The values below are calculated, not measured. They give the maximum zone-centre phonon frequency without LO shift and mean nearest-neighbour distance of 14 crystals that contain tellurium, from PET-OMat-S runs in UPET.

\begin{tabular}{lrr}
\hline
crystal & max. phonon at Γ, no LO shift (cm⁻¹) & mean nearest-neighbour distance (Å) \\
\hline
PbTe (NiAs type) & 104.97 & 3.3061 \\
EuTe (rock salt) & 105.66 & 3.2771 \\
LiYTe2 (R-3m) & 219.78 & 3.0563 \\
CaZnTe2 (R-3m) & 184.31 & 2.9983 \\
Na5AgTe3 (P-62m) & 191.99 & 2.9573 \\
CdHg6Te4Se3 (R3m) & 156.85 & 2.7865 \\
Hg4Te2SeS (P-42m) & 202.42 & 2.7128 \\
GePbSb2TeSe4 (Cm) & 202.43 & 2.7037 \\
IrTe2 (Pnnm) & 190.69 & 2.6905 \\
Li4SiGeTe6 (Cm) & 373.57 & 2.6180 \\
NiPdTeSe (P3m1) & 191.60 & 2.6139 \\
Zn3BeTe4 (P3m1) & 450.29 & 2.5923 \\
Mg2TeS (P3m1) & 332.96 & 2.5719 \\
GaAuTeS (Aem2) & 301.01 & 2.4850 \\
\hline
\end{tabular}

Crystals with a larger mean nearest-neighbour distance mostly have a lower maximum zone-centre phonon frequency without LO shift. There are exceptions. Compare LiYTe2 and IrTe2: mean nearest-neighbour distance 3.0563 Å and 2.6905 Å, maximum zone-centre phonon frequency without LO shift 219.78 cm⁻¹ and 190.69 cm⁻¹. Here the crystal with the larger mean nearest-neighbour distance has the higher maximum zone-centre phonon frequency without LO shift, against the trend. GePbSb2TeSe4 and NiPdTeSe also break the trend. The mean nearest-neighbour distance of GePbSb2TeSe4 is larger, at 2.7037 Å against 2.6139 Å. But the maximum zone-centre phonon frequency without LO shift of GePbSb2TeSe4 is higher, at 202.43 cm⁻¹ against 191.60 cm⁻¹. NiPdTeSe and Zn3BeTe4 are close in mean nearest-neighbour distance, with 2.6139 Å and 2.5923 Å. In maximum zone-centre phonon frequency without LO shift they are far apart, at 191.60 cm⁻¹ and 450.29 cm⁻¹. PbTe has the largest mean nearest-neighbour distance in the table, 3.3061 Å. GaAuTeS has the smallest, 2.4850 Å.

The calculations say nothing about whether each crystal can be made. Some of them exist only on paper.